For 13 crystals of space group P2/m I ran rev-vdW-DF2 calculations in CP2K 2026.2 to get the volume per atom and density. The values are in the table. I took the mean atomic mass from the formula, not from the calculations.

| crystal | volume per atom (Å³) | density (g/cm³) | mean atomic mass (u) |
|---|---|---|---|
| Sc2AlGaN4 | 10.233 | 4.922 | 30.3 |
| Sc2AlInN4 | 11.117 | 5.373 | 36.0 |
| PtMoS4 | 18.632 | 6.228 | 69.9 |
| HfPtS4 | 20.065 | 6.921 | 83.6 |
| HfPdS4 | 20.232 | 5.652 | 68.9 |
| HfNbS4 | 20.428 | 5.414 | 66.6 |
| NbAlAs2Cl2 | 21.151 | 4.457 | 56.8 |
| ZrHfS4 | 21.814 | 5.049 | 66.3 |
| TaSnS4 | 22.074 | 5.365 | 71.3 |
| HfPtSe4 | 23.684 | 8.057 | 114.9 |
| InCuAu2Sn4 | 24.602 | 8.835 | 130.9 |
| ScTaBi2Cl2 | 25.439 | 7.776 | 119.1 |
| HfPtTe4 | 29.490 | 8.296 | 147.3 |

I see a tendency for the mean atomic mass to be higher where the density is higher. One exception is Sc2AlInN4: its density is higher than that of ZrHfS4 (5.373 g/cm³ against 5.049 g/cm³), yet its mean atomic mass is lower (36.0 u against 66.3 u). Although the atoms of ZrHfS4 are heavier than those of Sc2AlInN4, it comes out less dense, because each atom occupies 21.814 Å³ while in Sc2AlInN4 it is 11.117 Å³. HfPdS4 and TaSnS4 likewise do not fit. I get a higher density for HfPdS4 (5.652 g/cm³) than for TaSnS4 (5.365 g/cm³), and still the mean atomic mass of HfPdS4 (68.9 u) is lower than that of TaSnS4 (71.3 u). Why is TaSnS4 less dense than HfPdS4 despite the heavier atoms? Its volume per atom is larger: 22.074 Å³ compared with 20.232 Å³. That accounts for it.